**Calculated minimum optical phonon frequency and transverse speed of sound for crystals of space group P1**

For 8 crystals of space group P1, we compute the minimum optical phonon frequency and transverse speed of sound with PET-OMat-S, using UPET, and collect the results in the table below.

| crystal | min. optical phonon at Γ (cm⁻¹) | transverse speed of sound (km/s) |
|---|---|---|
| Mg3Si2Ge2SnN8 | 117 | 4.259 |
| YSc2GaN4 | 115 | 4.376 |
| HfZn4Si2GeN8 | 111 | 3.748 |
| K2Li8NbVO10 | 85 | 3.769 |
| Si6PbC | 51 | 3.325 |
| Al2TeSe2 | 49 | 2.098 |
| PtPb3P2 | 28 | 1.306 |
| Ag4SiGeS6 | 23 | 1.862 |

The highest minimum optical phonon frequency we find is that of Mg3Si2Ge2SnN8, 117 cm⁻¹, and the lowest minimum optical phonon frequency is that of Ag4SiGeS6, 23 cm⁻¹. As a rule, the table shows a higher minimum optical phonon frequency for crystals whose transverse speed of sound is higher. The trend breaks for YSc2GaN4 and Mg3Si2Ge2SnN8. Although the transverse speed of sound of YSc2GaN4 is higher (4.376 km/s, compared with 4.259 km/s for Mg3Si2Ge2SnN8), the minimum optical phonon frequency of YSc2GaN4 is lower (115 cm⁻¹, compared with 117 cm⁻¹).